### Computed effective hole mass and mean nearest-neighbour distance of crystals of three elements

Using Quantum ESPRESSO 7.5 and rev-vdW-DF2, the effective hole mass and mean nearest-neighbour distance were calculated for 10 crystals of three elements. The results are tabulated below. Of the quantities listed, the mean atomic mass is the one determined by the formula and not by the calculations.

| crystal | structure | hole mass (mₑ) | mean nearest-neighbour distance (Å) | mean atomic mass (u) |
|---|---|---|---|---|
| GeBi2Te4 | R-3m | 0.1 | 3.05 | 143.00 |
| CdPbCl4 | P2/m | 1.4 | 2.72 | 76.90 |
| Ge4TeSe3 | P2_1/m | 0.4 | 2.59 | 81.88 |
| Zr2SeS3 | P3m1 | 0.3 | 2.59 | 59.60 |
| Al2TeSe | R3m | 0.3 | 2.57 | 65.13 |
| Mo2SeS3 | P3m1 | 0.8 | 2.43 | 61.18 |
| MgGe3O4 | Amm2 | 1.5 | 1.99 | 38.27 |
| Ge3SnO6 | R3 | 1.2 | 1.96 | 43.26 |
| Pb3P2O8 | R-3m | 1.8 | 1.76 | 62.43 |
| GaB5N6 | P-62m | 0.9 | 1.49 | 17.32 |

The mean nearest-neighbour distances range from 1.49 Å for GaB5N6 to 3.05 Å for GeBi2Te4. The mean atomic masses and mean nearest-neighbour distances broadly follow each other: where the mean atomic mass is higher, the mean nearest-neighbour distance is mostly larger too. The trend does not hold for Pb3P2O8 and Zr2SeS3. Although the mean atomic mass of Pb3P2O8 is higher (62.43 u compared with 59.60 u), its mean nearest-neighbour distance of 1.76 Å is smaller than the 2.59 Å of Zr2SeS3.